**Table of effective electron mass and minimum direct gap: crystals of four elements**

For 9 crystals of four elements, unnamed-code calculations at the r2SCAN+D3(BJ) level give the effective electron mass and minimum direct gap shown below. Before these calculations, each structure was relaxed with PBE+D3(BJ). The column of mean atomic mass follows directly from each formula.

| crystal | electron mass (mₑ) | mean atomic mass (u) | minimum direct gap (eV) |
|---|---|---|---|
| LiSiH3O3 (Pna2_1) | 1.134 | 10.8 | 5.4 |
| Ga2In2TeSe3 (R3m) | 0.084 | 91.7 | 0.3 |
| Bi3SbTe5Se (Cm) | 0.125 | 146.6 | 0.4 |
| In6TeSe2S3 (Cm) | 0.127 | 89.2 | 0.8 |
| ZrHfSn2S8 (Pm) | 0.767 | 63.6 | 1.5 |
| LiGeH3O3 (Pna2_1) | 1.001 | 16.3 | 4.4 |
| CaMg2HgO4 (R3m) | 0.428 | 44.2 | 1.8 |
| Zr2Cd2P3Cl3 (C2/m) | 0.873 | 60.7 | 1.0 |
| SrHgPBr (Pmm2) | 0.288 | 99.8 | 1.1 |

A larger minimum direct gap tends to go with a larger effective electron mass. Against this tendency, the minimum direct gap of CaMg2HgO4 exceeds that of Zr2Cd2P3Cl3 (1.8 eV against 1.0 eV), while its effective electron mass is smaller: 0.428 mₑ against 0.873 mₑ. Averaged over the 3 crystals that contain selenium, the effective electron mass is 0.112 mₑ. Over the remaining crystals it is 0.748 mₑ.